The following table holds results for 12 films that contain gold, namely their work function and net spin moment per atom. These were computed with PBEsol in GPAW.

```
crystal	crystal structure	film	work function (eV)	net moment per atom (μB)
Ni3AuPd2(100)	–	13 Å, Au at the surface	5.340	0.5
Fe3Au3Pd2(111)	–	9 Å, Fe at the surface	4.727	1.2
TiCu2Au(110)	P4/mmm	4.5 Å	4.487	0.1
Ni2Au3(111)	–	12 Å, Ni at the surface	4.928	0.2
MnAu4(110)	I4/m	4.6 Å	5.036	0.8
HfMnAu(001)	–	12 Å, Mn at the surface	3.731	1.5
CeAuSb2(100)	P4/nmm	4.4 Å	4.092	0.2
MnZn2Au(110)	P4/mmm	7.8 Å	4.660	0.8
MnAlAu2(110)	Heusler	6.7 Å	4.660	1.0
TiAu2(100)	I4/mmm	8.5 Å	4.389	0.2
Fe2Au3(111)	–	12 Å, Fe at the surface	4.481	1.2
CrAu3(111)	Cu3Au type	9.3 Å	5.040	1.1
```

In this table, the work function and the net spin moment per atom show no clear relation to each other. A similar work function does not mean a similar net spin moment per atom here. The work function is 4.487 eV for TiCu2Au(110) and 4.481 eV for Fe2Au3(111), while the net spin moment per atom is 0.1 μB and 1.2 μB. At 1.5 μB, the net spin moment per atom of HfMnAu(001) is the largest in this set, while TiCu2Au(110) has the smallest net spin moment per atom, 0.1 μB.